Crystals of space group Cmcm: minimum direct gaps

Calculation setup: HSE06, code VASP. The table gives minimum direct gaps for 10 crystals of space group Cmcm. The input structures are PBEsol-relaxed. Unlike the other columns, mean atomic mass follows from the formula and was not calculated.

\begin{tabular}{lrr}
\hline
crystal & minimum direct gap (eV) & mean atomic mass (u) \\
\hline
LiH2ClO & 7.18 & 12.1 \\
NaH2ClO & 6.70 & 15.3 \\
KH2ClO & 6.60 & 18.5 \\
Li4TiO4 & 6.52 & 15.5 \\
NaLiCrO4 & 4.03 & 20.8 \\
TaVO5 & 2.18 & 44.6 \\
InCl & 1.57 & 75.1 \\
InBr & 1.53 & 97.4 \\
GaIn2N3 & 1.23 & 56.9 \\
Si & 1.14 & 28.1 \\
\hline
\end{tabular}

The minimum direct gap of LiH2ClO is the largest in the set (7.18 eV), and that of Si is the smallest (1.14 eV). In most cases, the crystal with the higher mean atomic mass has the smaller minimum direct gap. Compare InCl with Si: mean atomic mass 75.1 u against 28.1 u, so InCl has the higher mean atomic mass. Its minimum direct gap, 1.57 eV, is still larger than the 1.14 eV of Si. Mean minimum direct gap: 6.83 eV for the 3 crystals that contain hydrogen, 2.60 eV for the remaining ones. In the series LiH2ClO 7.18 eV, NaH2ClO 6.70 eV, KH2ClO 6.60 eV, only one element changes, down a group, and minimum direct gap decreases each time.